Computed change in volume per atom and distance to the site's neighbours of iron-doped crystals

The table lists the change in volume per atom and distance to the site's neighbours of 9 iron-doped crystals. I calculated all values with r2SCAN in the unnamed code.

```
crystal     crystal structure                                                               defect  change in volume (%)  mean distance to neighbours (Å)
CdSe                 wurtzite                                           Fe-doped, cell of 36 atoms                -1.191                           2.4775
V2Mn2O7                  C2/m                                           Fe-doped, cell of 33 atoms                -0.684                           2.0877
Cr23C6                  Fm-3m                                           Fe-doped, cell of 29 atoms                -0.380                           2.4714
ScAl                     R-3m  Fe-doped, +4.5% biaxial strain in the (111) plane, cell of 32 atoms                -0.292                           2.9210
Ti2GaN               P6_3/mmc                                           Fe-doped, cell of 32 atoms                -0.287                           2.8736
Ga7SbAs3P3               Imm2                                           Fe-doped, cell of 28 atoms                -0.139                           2.3950
HfTi2CN2                 Imm2                                           Fe-doped, cell of 30 atoms                 0.110                           2.2351
MgZn2O3                 I-4m2  Fe-doped, −2.4% biaxial strain in the (001) plane, cell of 54 atoms                 0.258                           1.9814
CoSi                    P2_13                                           Fe-doped, cell of 32 atoms                 0.872                           2.5370
```

The change in volume per atom is largest for Fe-doped CoSi (0.872 %) and smallest for Fe-doped CdSe (-1.191 %). Across the table, the distance to the site's neighbours and the change in volume per atom vary without a clear pattern between them.